The table below lists the calculated formation energy and volume per atom of 7 crystals that contain molybdenum, obtained with PBE in the unnamed plane-wave code. Only the mean atomic mass was obtained without calculation, simply from the formula.

```
crystal             formation energy (eV/atom)  mean atomic mass (u)  volume per atom (Å³)
AlW3Mo2N6 (Cm)                          −0.355                 71.20                 10.01
WMo3N4 (Fmm2)                           −0.344                 65.96                 10.10
WMoSi4 (C2/m)                           −0.418                 65.36                 13.63
TiCo2Mo2Si3 (Cmcm)                      −0.573                 55.24                 13.24
MoC (P6_3mc)                             0.196                 53.98                 12.01
WMoO6 (P4/n)                            −2.042                 46.97                 14.26
K4PtMoF12 (R-3m)                        −2.408                 37.52                 17.57
```

As a rule, though not without exceptions, a larger volume per atom goes with a lower mean atomic mass in this table. WMoSi4 runs against this trend. Its volume per atom is larger than that of MoC (13.63 Å³ against 12.01 Å³), yet its mean atomic mass is higher (65.36 u against 53.98 u). Usually the volumes obtained with PBE are slightly too large, and the densities accordingly slightly too low.